We calculate the ionisation energy and band gap of 9 films with (11-20) faces that contain sulfur with WC in GPAW 26.7.0, and the following table reports the results. A relaxation with PBE precedes these calculations and fixes the crystal structures.

```
crystal           crystal structure   film  ionisation energy (eV)  band gap (eV)
Cd2HgSeS2(11-20)               P3m1  8.6 Å                   5.800            1.2
Pb2TeS(11-20)                  R-3m  8.9 Å                   4.805            1.2
Zn2SeS(11-20)                   R3m  7.9 Å                   5.947            2.1
KBiS2(11-20)                   R-3m  8.3 Å                   4.425            2.0
SnPb2SeS2(11-20)               P3m1  8.5 Å                   4.354            1.0
Cd2SeS(11-20)                   R3m  4.3 Å                   5.920            2.0
ZnS(11-20)                 wurtzite  5.8 Å                   6.326            2.7
In2CS(11-20)                    R3m  7.7 Å                   4.902            0.5
GaAuTeS(11-20)                  R3m  8.5 Å                   5.324            1.1
```

Among these crystals, ZnS(11-20) has the largest band gap, 2.7 eV, and In2CS(11-20) the smallest, 0.5 eV. The table shows a general tendency for the ionisation energy to rise as the band gap rises. One exception concerns KBiS2(11-20) and GaAuTeS(11-20): KBiS2(11-20) has the larger band gap, 2.0 eV compared with 1.1 eV, but its ionisation energy, 4.425 eV, is lower than the 5.324 eV of GaAuTeS(11-20).